Computed mean nearest-neighbour distance, band gap, work function and surface energy of selected films with (11-20) faces

For 7 films with (11-20) faces, the mean nearest-neighbour distance, band gap, work function and surface energy given below were obtained from PBE calculations performed in Quantum ESPRESSO.

| crystal | crystal structure | film | mean nearest-neighbour distance (Å) | band gap (eV) | work function (eV) | surface energy (J/m²) |
|---|---|---|---|---|---|---|
| Ti(11-20) | P6/mmm | 6.9 Å | 2.662 | 0.00 | 4.3 | 2.1 |
| ZrTaCN(11-20) | P3m1 | 4.7 Å | 2.074 | 0.00 | 3.7 | 2.9 |
| ScV2BrN2(11-20) | P-6m2 | 7.8 Å | 2.065 | 0.00 | 3.5 | 0.6 |
| Al3CuAg(11-20) | P3m1 | 6.4 Å | 2.561 | 0.00 | 4.4 | 0.8 |
| ZrMoN2(11-20) | P-6m2 | 6.0 Å | 2.070 | 0.00 | 3.6 | 1.6 |
| Ti2PN(11-20) | R-3m | 9.5 Å | 2.180 | 0.00 | 4.0 | 1.6 |
| Bi(11-20) | R-3m | 9.2 Å | 3.066 | 0.00 | 4.0 | 0.3 |

The data show a tendency for the mean nearest-neighbour distance to be larger in crystals whose work function is larger. The tendency does not hold for Al3CuAg(11-20) relative to Bi(11-20): with 4.4 eV against 4.0 eV, Al3CuAg(11-20) has the larger work function, but its mean nearest-neighbour distance of 2.561 Å is smaller than that of Bi(11-20), 3.066 Å. Among the entries, the largest mean nearest-neighbour distance belongs to Bi(11-20), at 3.066 Å, and the smallest to ScV2BrN2(11-20), at 2.065 Å.